The table lists the work function and density of states near the Fermi level of 18 films that contain tin, all calculated with PBE in VASP. Before these calculations, all structures were relaxed with a different method, PBEsol.

| crystal | crystal structure | film | work function (eV) | DOS within 0.2 eV of the Fermi level (states/eV per atom) |
|---|---|---|---|---|
| CuAgPdSn(100) | Pmn2_1 | 6.8 Å | 4.56 | 0.5 |
| CoRu2Sn(110) | Heusler | 6.5 Å | 4.56 | 1.6 |
| Mo3Sn(0001) | P6_3/mmc | 9.3 Å | 4.53 | 0.5 |
| Fe3Sn(0001) | – | 8 Å, Sn at the surface | 4.52 | 0.7 |
| CuAg2Sn(010) | P2_1/m | 9.1 Å | 4.41 | 0.3 |
| SnC(001) | Pnnm | 5.3 Å | 4.35 | 0.5 |
| SnGeSiC(11-20) | R3m | 11.2 Å | 4.35 | 0.2 |
| Ti3Sn(0001) | P6_3/mmc | 9.4 Å | 4.31 | 1.5 |
| CoSn2(101) | I4/mcm | 10.2 Å | 4.29 | 0.7 |
| Fe5Ge3Sn2(10-10) | – | 7 Å, Sn at the surface | 4.29 | 0.9 |
| CoCuSn2(10-10) | P-3m1 | 10.3 Å | 4.21 | 0.7 |
| AuSn(10-10) | NiAs type | 15.0 Å | 4.17 | 0.4 |
| CoAgSn2(100) | Pmn2_1 | 5.8 Å | 4.16 | 0.8 |
| AuSn2(100) | Pbca | 6.9 Å | 4.07 | 0.5 |
| SnPb3(0001) | P6_3/mmc | 8.5 Å | 3.87 | 0.9 |
| Hf4ZnSn(010) | C2/m | 7.3 Å | 3.69 | 0.9 |
| RbLi2Sn9(0001) | – | 8 Å, Li at the surface | 3.27 | 0.4 |
| Ca2GaSn(010) | Amm2 | 9.1 Å | 2.99 | 0.5 |

In this table, the density of states near the Fermi level and the work function show no clear relation.